### Computed gap between filled and empty levels and maximum atomic spin moment of point defects in crystals that contain boron

The following table covers 9 point defects in crystals that contain boron. It shows their calculated gap between filled and empty levels and maximum atomic spin moment, obtained with HSE06 in VASP. The crystal structures were relaxed beforehand with r2SCAN, a different method from the one used for these values.

```
crystal,crystal structure,defect,gap between filled and empty levels (eV),max. spin moment of an atom (μB)
BSbO4,I-4,"Sb vacancy, cell of 23 atoms",0.321,1.1
RhBO3,R-3c,"Pt-doped, cell of 40 atoms",0.970,0.6
BaTiB2O6,R-3,"Sb-doped, cell of 40 atoms",0.985,0.3
AlGaB4N6,Pm,"N vacancy (site 3 of 6), cell of 23 atoms",0.854,0.3
CuBC4N4,P-43m,"Se-doped, cell of 40 atoms",0.806,0.4
CuBSe2,I-42d,"I-doped, cell of 32 atoms",1.007,0.2
AgBC4N4,P-43m,"Se-doped, cell of 40 atoms",0.951,0.4
BN,zinc blende,"Cd-doped, cell of 54 atoms",0.000,0.1
Al3B5N8,Cm,"Ge-doped, cell of 32 atoms",1.040,0.2
```

Ge-doped Al3B5N8 has the largest gap between filled and empty levels in the table, 1.040 eV. At the other end, Cd-doped BN has the smallest gap between filled and empty levels, 0.000 eV. The gap between filled and empty levels does not follow the maximum atomic spin moment in any obvious way. Neither one rises or falls with the other across the table.